# Gallium-doped crystals that contain carbon compared by maximum gap near the Fermi level, change in volume per atom and distance to the site's neighbours

We calculated the maximum gap near the Fermi level, change in volume per atom and distance to the site's neighbours of 7 gallium-doped crystals that contain carbon with r2SCAN, using VASP, and list them in the table.

```
crystal  crystal structure                      defect  max. gap near the Fermi level (eV)  change in volume (%)  mean distance to neighbours (Å)
Si5SnC6                 Cm  Ga-doped, cell of 24 atoms                               1.326                 1.627                            2.002
ZrSiC2                P3m1  Ga-doped, cell of 32 atoms                               1.184                 1.448                            2.109
Mg2C          antifluorite  Ga-doped, cell of 24 atoms                               1.055                −1.015                            2.291
HfSiC2                 R3m  Ga-doped, cell of 28 atoms                               1.618                 1.211                            2.146
SiPbC2                P3m1  Ga-doped, cell of 36 atoms                               0.466                 0.803                            2.122
SiC                 P6_3mc  Ga-doped, cell of 32 atoms                               2.311                 1.229                            1.995
SiCO4                 P2_1  Ga-doped, cell of 24 atoms                               5.262                15.145                            1.839
```

Crystals with a larger distance to the site's neighbours tend to have a smaller change in volume per atom. Ga-doped Si5SnC6 and Ga-doped SiC provide a counterexample. The distance to the site's neighbours of Ga-doped Si5SnC6 is larger (2.002 Å against 1.995 Å), but the change in volume per atom of Ga-doped Si5SnC6 is larger (1.627 % against 1.229 %). The largest change in volume per atom belongs to Ga-doped SiCO4 (15.145 %) and the smallest to Ga-doped Mg2C (−1.015 %).